**Calculated Fermi velocity, volume per atom and density of crystals of space group P4/mmm**

This entry collects the Fermi velocity, volume per atom and density of 10 crystals of space group P4/mmm. The values are results of LDA calculations performed with CP2K. The values of mean atomic mass are taken from the formula of each crystal and were not calculated.

```
crystal   mean Fermi velocity (×10⁵ m/s)  volume per atom (Å³)  density (g/cm³)  mean atomic mass (u)
CuScO2                               5.5                 9.941             5.87                  35.1
Al2SbP                               6.3                19.373             4.43                  51.7
ZnCu                                13.7                12.015             8.91                  64.5
Ga2SbP                               8.4                19.724             6.15                  73.0
In2SbP                               7.8                23.694             6.70                  95.6
GaInTe2                              8.1                26.639             6.85                 109.9
HgSnTeSe                             7.2                26.172             8.34                 131.5
InBi                                10.0                28.076             9.58                 161.9
MgPbBi2                              9.8                27.756             9.71                 162.4
CuPbBi2                              9.8                24.904            11.48                 172.2
```

The Fermi velocity generally increases with the density. Where the density is higher, the Fermi velocity is for the most part higher too. The tendency does not hold for HgSnTeSe and Ga2SbP. With a density of 8.34 g/cm³, HgSnTeSe lies above Ga2SbP at 6.15 g/cm³, yet the Fermi velocity of HgSnTeSe is lower, with 7.2 ×10⁵ m/s against 8.4 ×10⁵ m/s. An additional case of this kind is given by CuPbBi2 and ZnCu, for which the higher density belongs to CuPbBi2 (11.48 g/cm³, compared with 8.91 g/cm³ for ZnCu), whereas the Fermi velocity of CuPbBi2 is lower (9.8 ×10⁵ m/s, compared with 13.7 ×10⁵ m/s). The series Al2SbP 6.3 ×10⁵ m/s, Ga2SbP 8.4 ×10⁵ m/s, In2SbP 7.8 ×10⁵ m/s differs in one element only, taken successively down a group, but the Fermi velocity does not change monotonically. The values of Fermi velocity lie between 5.5 ×10⁵ m/s, found for CuScO2, and 13.7 ×10⁵ m/s, found for ZnCu.